## Distance to the site's neighbours and change in volume per atom of point defects in crystals that contain indium

The table contains 19 point defects in crystals that contain indium. For each crystal it shows the distance to the site's neighbours and change in volume per atom, calculated with PBE in ABINIT.

```
crystal    crystal structure                                            defect  mean distance to neighbours (Å)  change in volume (%)
Ga2InCuO4              P-6m2                                            25% As                             2.79                 20.97
GaInCu2O4              P-3m1                                            25% Cl                             2.12                 15.68
GaIn3P4                 Amm2                                            25% Se                             2.70                  7.58
AlIn3P4                P-42m   25% Se, −2.4% biaxial strain in the (001) plane                             2.67                  4.92
InSb                wurtzite                                            25% Te                             2.96                  4.16
GaInSb2                 P3m1                                            25% Te                             2.82                  3.44
Al2GaInP4              P-4m2                                          6.25% Bi                             2.65                  2.85
AlIn2N3                P-3m1                                            25% Sn                             2.34                  2.77
AlInP2                  P3m1                        Pb-doped, cell of 36 atoms                             2.74                  2.45
In2SbP                 P-4m2                                            25% Sn                             2.78                  2.06
Ga2InN3               P6_3mc                                           16.7% C                             2.05                  1.62
GaInSbP                 P3m1  25% Si, −2.4% biaxial strain in the (0001) plane                             2.51                  1.23
In4SbP2N                Pmm2                                            25% Sn                             2.31                  1.18
GaInAs2                P-4m2   25% Ge, +1.5% biaxial strain in the (001) plane                             2.58                  1.03
Al2GaInN4                R3m                        Sn-doped, cell of 32 atoms                             2.11                  0.45
GaInAsP                 P3m1                                            25% Si                             2.52                  0.40
InPd                  P4/mmm     25% Hg, +1% biaxial strain in the (001) plane                             2.87                 -0.11
InHg                    R-3m                                            25% Zn                             3.07                 -4.63
In2SbAs                 P3m1                                            25% Zn                             2.62                 -6.68
```

Knowing the distance to the site's neighbours of a crystal in this table does not tell us much about its change in volume per atom.